### The gap between filled and empty levels and substitution energy of point defects in crystals that contain hydrogen, as calculated

The table lists gap between filled and empty levels and substitution energy for 15 point defects in crystals that contain hydrogen. I calculated every value with PBEsol, running Quantum ESPRESSO.

| crystal | crystal structure | defect | gap between filled and empty levels (eV) | substitution energy (eV) |
|---|---|---|---|---|
| AgHF2 | R-3m | Cd-doped, cell of 32 atoms | 0.00 | -1.0 |
| NaAgH2O2 | P2_12_12 | Zn-doped, cell of 36 atoms | 0.00 | -0.6 |
| NaHO | Pbcm | Li-doped, cell of 24 atoms | 3.47 | -0.4 |
| BaH2 | fluorite | Sr-doped, cell of 48 atoms | 0.87 | -0.1 |
| SrAlSnH | P3m1 | Si-doped, cell of 36 atoms | 0.64 | 0.2 |
| CsRb3H4 | Pm-3m | Na-doped, cell of 32 atoms | 2.43 | 0.2 |
| KH | rock salt | Na-doped, cell of 32 atoms | 2.97 | 0.2 |
| CaHF | half-Heusler | Ba-doped, cell of 24 atoms | 4.02 | 0.9 |
| NaCaSiHO4 | P2_1 | Mg-doped, cell of 32 atoms | 0.00 | 1.9 |
| GaHO2 | Pmn2_1 | Sn-doped, cell of 32 atoms | 0.00 | 2.6 |
| LiH2N | I-4 | Cd-doped, cell of 32 atoms | 0.00 | 3.2 |
| MgH2O2 | – | Cd-doped, sheet, cell of 35 atoms | 2.93 | 3.8 |
| Na2PHO4 | P2_1 | Cl-doped, cell of 32 atoms | 0.58 | 4.0 |
| LiHF2 | R-3m | O-doped, cell of 32 atoms | 0.00 | 4.1 |
| Na2HCl | R-3m | Te-doped, −0.8% biaxial strain in the (0001) plane, cell of 28 atoms | 0.00 | 4.2 |

The substitution energy and the gap between filled and empty levels don't seem to be related in any clear way here.

The defect energies are for neutral defects, with atoms exchanged with the pure elements.